# Calculated minimum direct gap and effective electron mass of crystals that contain fluorine

Calculations with r2SCAN in VASP gave the minimum direct gap and effective electron mass shown below for 6 crystals that contain fluorine. Structures: relaxed in advance with r2SCAN+D3(BJ), not with the method used for these values. Mean atomic mass is derived from the formula, not from the calculations.

| crystal | minimum direct gap (eV) | mean atomic mass (u) | electron mass (mₑ) |
|---|---|---|---|
| SiF4 (C2/c) | 8.9 | 20.8 | 0.62 |
| SF6 (Im-3m) | 7.0 | 20.9 | 0.96 |
| SnH4N2F2 (C2/m) | 3.9 | 21.0 | 0.41 |
| GeF4 (C2/c) | 6.6 | 29.7 | 0.70 |
| SnF4 (C2/c) | 4.0 | 38.9 | 0.52 |
| PbF4 (C2/c) | 2.0 | 56.6 | 0.47 |

As a rule, the minimum direct gap is larger for the crystals whose effective electron mass is larger. The tendency does not hold for SF6 and SiF4. Although SF6 has the larger effective electron mass, 0.96 mₑ against 0.62 mₑ, its minimum direct gap of 7.0 eV is smaller than the 8.9 eV of SiF4. Series with one element exchanged down a group: SiF4 0.62 mₑ, GeF4 0.70 mₑ, SnF4 0.52 mₑ, PbF4 0.47 mₑ. The effective electron mass follows no single direction.